## Results for aluminium interstitials in crystals that contain phosphorus: maximum gap near the Fermi level, maximum shift of a host atom and defect formation energy

The table lists the maximum gap near the Fermi level, maximum shift of a host atom and defect formation energy of 7 aluminium interstitials in crystals that contain phosphorus, calculated with PBE in VASP.

```
crystal,crystal structure,defect,max. gap near the Fermi level (eV),max. shift of a host atom (Å),defect formation energy (eV)
AlGaInP3,Imm2,"Al interstitial, cell of 31 atoms",1.132,0.164,3.3
Al3AsP2,Cm,"Al interstitial, cell of 25 atoms",0.553,0.174,3.5
Al4SbAsP2,Cm,"Al interstitial, cell of 33 atoms",0.576,0.197,2.7
Al2AsP,R3m,"Al interstitial, cell of 29 atoms",0.607,0.212,3.4
AlInAsP,R3m,"Al interstitial, cell of 29 atoms",0.507,0.519,2.8
Al4InAs2P3,R3m,"Al interstitial, cell of 31 atoms",0.466,0.579,2.9
Al7GaP2N6,Cm,"Al interstitial, cell of 33 atoms",0.328,0.816,2.9
```

- The maximum shift of a host atom ranges from 0.164 Å for the Al interstitial in AlGaInP3 to 0.816 Å for the Al interstitial in Al7GaP2N6.
- The maximum shift of a host atom and the maximum gap near the Fermi level mostly move in opposite directions: crystals with a larger maximum shift of a host atom usually show a smaller maximum gap near the Fermi level.
- The tendency does not hold for the Al interstitial in Al2AsP and the Al interstitial in Al3AsP2. Although the Al interstitial in Al2AsP has a larger maximum shift of a host atom (0.212 Å, compared with 0.174 Å), its maximum gap near the Fermi level is larger: 0.607 eV against 0.553 eV.

The defect energies apply to neutral defects, with atoms exchanged with the pure elements.